# Crystals of space group P-4m2: elastic constant C12 and Young's modulus

Each row of the table is one of 10 crystals of space group P-4m2. The columns give the elastic constant C12 and Young's modulus. All entries were obtained with PET-OMAD-S in UPET.

| crystal | C12 (GPa) | Young's modulus (GPa) |
|---|---|---|
| Hf3WO8 | 221 | 247 |
| TaAl2W5 | 128 | 302 |
| Sc2ZnCuSi4 | 79 | 162 |
| Zr2Al3In3 | 73 | 100 |
| ZnBeS2 | 33 | 116 |
| In3CuSb2Se2 | 29 | 48 |
| MgCdTe2 | 24 | 30 |
| Be4Te3Se | 22 | 103 |
| Ga6BiSb5 | 20 | 62 |
| Li3MgAl4 | 13 | 48 |

No crystal in the table exceeds the Young's modulus of TaAl2W5, which is 302 GPa. None falls below that of MgCdTe2, which is 30 GPa. In most pairs of crystals, the one with the higher elastic constant C12 also has the higher Young's modulus. In3CuSb2Se2 does not fit this pattern when set beside Be4Te3Se. Its elastic constant C12 is higher, 29 GPa against 22 GPa. Its Young's modulus is lower, 48 GPa against 103 GPa.